The rows hold 8 crystals that contain bismuth. Their band gaps are calculated values, obtained with PBE+D3 in GPAW 26.7.0. The structures were relaxed beforehand with PBE. Mean atomic mass comes from the formula alone, not from the calculations. With PBE+D3, expect band gaps that are usually too small compared with measurement.

| crystal | structure | mean atomic mass (u) | band gap (eV) |
|---|---|---|---|
| LiBiSe2 | P4mm | 93.5 | 0.302 |
| In2Bi3Sb | P-6m2 | 163.1 | 0.000 |
| Na2BiH2I | Pm | 64.0 | 0.368 |
| Bi2TeO2 | I4/mmm | 115.5 | 0.000 |
| Bi2SO2 | I4/mmm | 96.4 | 0.794 |
| Cs2AgBi | Cmcm | 145.7 | 0.754 |
| Ga2BiP | R3m | 94.8 | 0.000 |
| BaSrMg4Bi4 | P-3m1 | 115.8 | 0.360 |

Across these rows, band gap and mean atomic mass vary without a clear pattern.